### Computed formation energy, degree of spin polarisation near the Fermi level and net spin moment per atom of crystals that contain ruthenium

We run VASP with r2SCAN on 8 crystals that contain ruthenium and report their calculated formation energy, degree of spin polarisation near the Fermi level and net spin moment per atom in the table.

| crystal | structure | formation energy (eV/atom) | degree of spin polarisation (%) | net moment per atom (μB) |
|---|---|---|---|---|
| CoRu | CsCl type | 0.19 | 42 | 2.059 |
| AlCoRu | half-Heusler | 0.13 | 47 | 0.902 |
| Co3RuSi3Ge | R3 | -0.40 | 50 | 0.152 |
| Co3Pd2RuSi3 | Amm2 | -0.43 | 21 | 0.424 |
| TiTaCoRu | P4mm | -0.48 | 48 | 0.447 |
| ZrRuPb2O6 | P4/mmm | -1.91 | 87 | 0.215 |
| Sr2TiRuO6 | I4/m | -2.81 | 100 | 0.200 |
| Ba2HfRuO6 | P4/mmm | -2.90 | 85 | 0.212 |

Crystals with a higher degree of spin polarisation near the Fermi level mostly have a lower formation energy. AlCoRu and Co3Pd2RuSi3 run against this tendency: AlCoRu has the higher degree of spin polarisation near the Fermi level of the two (47 % against 21 %), yet its formation energy, 0.13 eV/atom, is higher than that of Co3Pd2RuSi3, -0.43 eV/atom. The 3 crystals that contain oxygen have a mean formation energy of -2.54 eV/atom, the others one of -0.20 eV/atom.